Crystals of space group Cm that contain sulfur: maximum zone-centre phonon frequency without LO shift, mean nearest-neighbour distance, bulk modulus and shear modulus

The following table gives maximum zone-centre phonon frequency without LO shift, mean nearest-neighbour distance, bulk modulus and shear modulus for 13 crystals of space group Cm that contain sulfur, as calculated by UPET 0.3.1 at the PET-OMat-S+D3(BJ) level.

| crystal | max. phonon at Γ, no LO shift (cm⁻¹) | mean nearest-neighbour distance (Å) | bulk modulus (GPa) | shear modulus (GPa) |
|---|---|---|---|---|
| MnCdS2 | 312 | 2.4254 | 61 | 14.3 |
| BeCd5SeS5 | 519 | 2.4015 | 60 | 18.5 |
| Cd5HgSeS5 | 290 | 2.5495 | 57 | 15.2 |
| Cd4TeSeS2 | 267 | 2.5977 | 50 | 13.5 |
| HfPt2Se5S | 314 | 2.5092 | 43 | 23.5 |
| Mg4Te3S | 316 | 2.6110 | 40 | 12.0 |
| Pt2Sn2SeS7 | 337 | 2.4646 | 38 | 22.4 |
| HfSn2Se5S | 282 | 2.6607 | 36 | 18.9 |
| Sn3Se4S2 | 295 | 2.6584 | 35 | 18.6 |
| Sc2Sb2Te3S3 | 297 | 2.6549 | 34 | 20.6 |
| Ga3Se2S | 329 | 2.4095 | 32 | 20.1 |
| Al4Se3S | 464 | 2.4024 | 29 | 17.8 |
| In4Te3S3 | 295 | 2.6157 | 28 | 12.0 |

The data show a general tendency for maximum zone-centre phonon frequency without LO shift to fall as mean nearest-neighbour distance rises. Sn3Se4S2 departs from the tendency relative to Cd4TeSeS2: mean nearest-neighbour distance 2.6584 Å against 2.5977 Å, maximum zone-centre phonon frequency without LO shift 295 cm⁻¹ against 267 cm⁻¹. Its maximum zone-centre phonon frequency without LO shift is thus higher although its mean nearest-neighbour distance is larger. Mean nearest-neighbour distance: maximum 2.6607 Å for HfSn2Se5S, minimum 2.4015 Å for BeCd5SeS5.